## Calculated density and volume per atom for crystals that contain fluorine

We ran r2SCAN calculations in VASP for 9 crystals that contain fluorine, and the table gives their density and volume per atom. Unlike the other columns, the mean atomic mass comes from the formula and was not calculated.

```
crystal         structure  mean atomic mass (u)  density (g/cm³)  volume per atom (Å³)
LiF             rock salt                  13.0             2.74                  7.87
O2F          antifluorite                  17.0             2.89                  9.76
Mg3CdF8              Cmmm                  28.1             4.37                 10.68
H3F2                   P1                   8.2             1.18                 11.52
KMgF3    cubic perovskite                  24.1             3.20                 12.49
AgF             CsCl type                  63.4             8.00                 13.17
CdF2            CdI2 type                  50.1             5.75                 14.48
CaSnF4             P4/mmm                  39.1             4.36                 14.90
Yb2F               I4/mmm                 121.7             8.96                 22.56
```

There is a tendency for the density to be higher in crystals whose mean atomic mass is higher. CaSnF4 and Mg3CdF8 go against this. The mean atomic mass is 39.1 u for CaSnF4 and 28.1 u for Mg3CdF8, while the density is 4.36 g/cm³ for CaSnF4 and 4.37 g/cm³ for Mg3CdF8, so CaSnF4 has the lower density despite its higher mean atomic mass.